**Crystals of space group Cmm2 that contain germanium: lattice parameter b and minimum direct gap**

Below you find the lattice parameter b and minimum direct gap of 6 crystals of space group Cmm2 that contain germanium. None of these values were measured. They were calculated with PBE in GPAW 26.7.0.

\begin{tabular}{lrr}
\hline
crystal & b (Å) & minimum direct gap (eV) \\
\hline
Si2GeSnO8 & 6.3531 & 2.11 \\
ZrHfGe2O8 & 6.6233 & 2.29 \\
Hf2GeSnO8 & 6.7437 & 2.29 \\
Si5Ge3 & 7.8900 & 0.43 \\
Si5GeSn2 & 8.1827 & 0.25 \\
Si7Ge & 9.5002 & 0.41 \\
\hline
\end{tabular}

The lattice parameter b is largest for Si7Ge. Its value is 9.5002 Å. The lattice parameter b is smallest for Si2GeSnO8. Its value is 6.3531 Å. Now compare the lattice parameter b with the minimum direct gap. Crystals with a larger lattice parameter b mostly have a smaller minimum direct gap. This is a tendency, not a strict rule. Be careful with this trend. For Hf2GeSnO8, the lattice parameter b is 6.7437 Å and the minimum direct gap is 2.29 eV. For Si2GeSnO8, the lattice parameter b is 6.3531 Å and the minimum direct gap is 2.11 eV. Here the larger lattice parameter b comes with a minimum direct gap that is larger.